Included here are 15 crystals that contain arsenic, each with its maximum zone-centre phonon frequency without LO shift, minimum optical phonon frequency and volume per atom. The calculations were carried out in MACE at the MACE-MPA-0 level.

```
crystal      structure  max. phonon at Γ, no LO shift (cm⁻¹)  min. optical phonon at Γ (cm⁻¹)  volume per atom (Å³)
AlInAs2          P-3m1                                 198.5                             76.6                  21.3
CaAuAs        P6_3/mmc                                 181.9                             33.1                  22.7
RbPb2AsBr2       P-6m2                                 150.0                             32.3                  35.3
Y2GaAsN4            Pm                                 559.3                            -39.9                  16.0
Al4AsP3          P-43m                                 402.1                            125.7                  21.3
MgSiAs2         Pna2_1                                 374.1                             60.6                  24.3
Al3SbAsP          Imm2                                 374.4                             80.0                  24.2
Ca2Mg4Bi3As         Cm                                 255.7                             41.2                  28.9
Al2Ga4SbAs5       P3m1                                 330.1                             33.3                  24.5
Al3Sb2As          P3m1                                 322.7                             49.9                  27.6
AlGa4As5            Cm                                 331.9                             71.1                  23.6
CsNa2As        Heusler                                 123.5                             73.6                  28.7
B5As2P2N           R3m                                 855.5                             88.2                  11.5
BaNi2AsP          I4mm                                 283.3                             49.3                  19.3
InBAsP             R3m                                 531.9                             77.4                  20.2
```

The values of volume per atom span from 11.5 Å³ (B5As2P2N) up to 35.3 Å³ (RbPb2AsBr2). There is a broad tendency for a larger volume per atom to go with a lower maximum zone-centre phonon frequency without LO shift.

Al3SbAsP and BaNi2AsP go against this tendency. The volume per atom of Al3SbAsP is larger (24.2 Å³ compared with 19.3 Å³), but its maximum zone-centre phonon frequency without LO shift, at 374.4 cm⁻¹, is higher than the 283.3 cm⁻¹ of BaNi2AsP. Splitting the table, the 5 crystals that contain phosphorus average 19.3 Å³ in volume per atom, and the remainder 25.3 Å³.

Phonon frequencies are listed as real numbers, with imaginary frequencies recorded as negative values. Any negative value therefore marks a structure that is not stable in this form. The calculations say nothing about whether all of these crystals can be made. Some have only ever been proposed in theory.